### Volume per atom, density of states near the Fermi level and density of crystals of space group Pmm2

For 12 crystals of space group Pmm2 we have calculated the volume per atom, density of states near the Fermi level and density with PBE, using VASP 6.6.1, and the results are collected in the following table. Unlike the other columns, the mean atomic mass is not calculated but follows from the formula alone.

| crystal | volume per atom (Å³) | DOS within 0.2 eV of the Fermi level (states/eV per atom) | mean atomic mass (u) | density (g/cm³) |
|---|---|---|---|---|
| AlBSbP | 19.33 | 0.30 | 48 | 4.1 |
| Ti3WSi4 | 14.92 | 0.50 | 55 | 6.1 |
| Si3SnPbC3 | 15.29 | 0.16 | 56 | 6.1 |
| AgRh3B4 | 10.65 | 0.60 | 57 | 9.0 |
| Zr2HfVN4 | 11.36 | 0.44 | 58 | 8.5 |
| GaCu6Bi | 14.71 | 0.30 | 82 | 9.3 |
| GeSn | 30.05 | 0.10 | 96 | 5.3 |
| YHfNbAl | 21.60 | 1.23 | 97 | 7.4 |
| ZrPd6Mo | 15.78 | 0.70 | 103 | 10.9 |
| InCdAg2 | 20.20 | 0.27 | 111 | 9.1 |
| Ag5AuSn2 | 19.43 | 0.30 | 122 | 10.4 |
| Zr4Hf3Pb | 23.18 | 0.97 | 138 | 9.9 |

The highest density in the table belongs to ZrPd6Mo (10.9 g/cm³), the lowest to AlBSbP (4.1 g/cm³). A higher mean atomic mass mostly goes together with a higher density in this table, although some crystals depart from this. One departure from the rule is found in GeSn, whose mean atomic mass of 96 u is higher than the 57 u of AgRh3B4, while its density of 5.3 g/cm³ is lower than the 9.0 g/cm³ of AgRh3B4. Density is the mean atomic mass divided by the volume per atom. The atoms of GeSn are heavier than those of AgRh3B4, but they also occupy more room, 30.05 Å³ against 10.65 Å³, and by enough to make GeSn the less dense crystal. Among the 3 crystals that contain zirconium, the mean density is 9.8 g/cm³. The remaining crystals have a mean of 7.4 g/cm³.

PBE usually gives volumes slightly larger than measured, and so densities slightly too low.